Using UPET 0.3.1 with PET-OMAD-S, we calculated the basal-plane thermal expansion coefficient at 300 K, lattice parameter c and Poisson's ratio of 15 crystals with the wurtzite structure. The table summarises these values.

| crystal | basal-plane thermal expansion coefficient at 300 K (×10⁻⁶/K) | c (Å) | Poisson's ratio |
|---|---|---|---|
| LiI | 42 | 7.253 | 0.3856 |
| CuBr | 30 | 6.498 | 0.4139 |
| ZnSe | 9 | 6.538 | 0.3034 |
| ZnS | 9 | 6.209 | 0.2988 |
| BeTe | 7 | 6.531 | 0.2216 |
| BeS | 5 | 5.631 | 0.2190 |
| GaN | 4 | 5.187 | 0.2635 |
| AlAs | 4 | 6.587 | 0.2849 |
| SnC | 3 | 5.818 | 0.2448 |
| BP | 2 | 5.279 | 0.1698 |
| BN | 2 | 4.201 | 0.1286 |
| AlSb | 1 | 7.139 | 0.2811 |
| BAs | 1 | 5.581 | 0.2000 |
| MgTe | 1 | 7.410 | 0.3563 |
| InSb | -3 | 7.569 | 0.3143 |

The Poisson's ratio ranges from 0.1286 for BN up to 0.4139 for CuBr. Crystals with a larger lattice parameter c mostly have a higher Poisson's ratio as well, although this is a tendency rather than a strict rule. Not every pair follows this. Although AlSb has a larger lattice parameter c than CuBr (7.139 Å against 6.498 Å), its Poisson's ratio is lower (0.2811 against 0.4139). If we separate out the 3 crystals that contain boron, their Poisson's ratio averages 0.1661. For the rest, the average is 0.2989. Although CuBr and BeTe share nearly the same lattice parameter c, 6.498 Å and 6.531 Å, they differ clearly in Poisson's ratio, which is 0.4139 for CuBr and 0.2216 for BeTe. The series BN 0.1286, BP 0.1698, BAs 0.2000 changes only one element, taken from successive rows of one group. The Poisson's ratio grows at every step.